**How crystals that contain strontium compare: shear modulus, Poisson's ratio, Debye temperature and volume per atom**

This table covers 13 crystals that contain strontium. Its columns show the shear modulus, Poisson's ratio, Debye temperature and volume per atom. Each value is the result of a calculation with PBEsol, done in GPAW 26.7.0.

```
crystal	shear modulus (GPa)	Poisson's ratio	elastic Debye temperature (K)	volume per atom (Å³)
SrB6 (Pm-3m)	112.00	0.20	855	10.4
SrSiO3 (cubic perovskite)	159.95	0.21	826	9.8
SrH2 (fluorite)	25.55	0.23	376	16.2
SrCaMg4Sb4 (C2/m)	27.37	0.23	278	28.6
SrFeO3 (cubic perovskite)	102.49	0.25	626	11.0
BaSrZr2O6 (P4/mmm)	95.11	0.25	550	14.3
SrLi2GeS4 (I-42m)	24.35	0.27	342	20.5
Sr2LuFeO6 (Fm-3m)	75.70	0.29	483	12.5
CsSrBrCl2 (P4mm)	8.34	0.31	159	37.7
Sr2YFeO6 (Fm-3m)	63.81	0.32	490	12.8
CsSrCl3 (Cmcm)	7.76	0.32	160	33.0
SrBr2 (fluorite)	11.35	0.34	172	32.6
SrCo2 (cubic Laves)	18.28	0.40	215	16.5
```

At the top for Debye temperature stands SrB6, with 855 K. At the bottom stands CsSrBrCl2, with 159 K. The Debye temperature and the shear modulus tend to rise together. Where the Debye temperature is higher, the shear modulus is usually higher too. The tendency does not hold for SrB6 and SrSiO3. With 855 K against 826 K, SrB6 has the higher Debye temperature, but with 112.00 GPa against 159.95 GPa, its shear modulus is lower.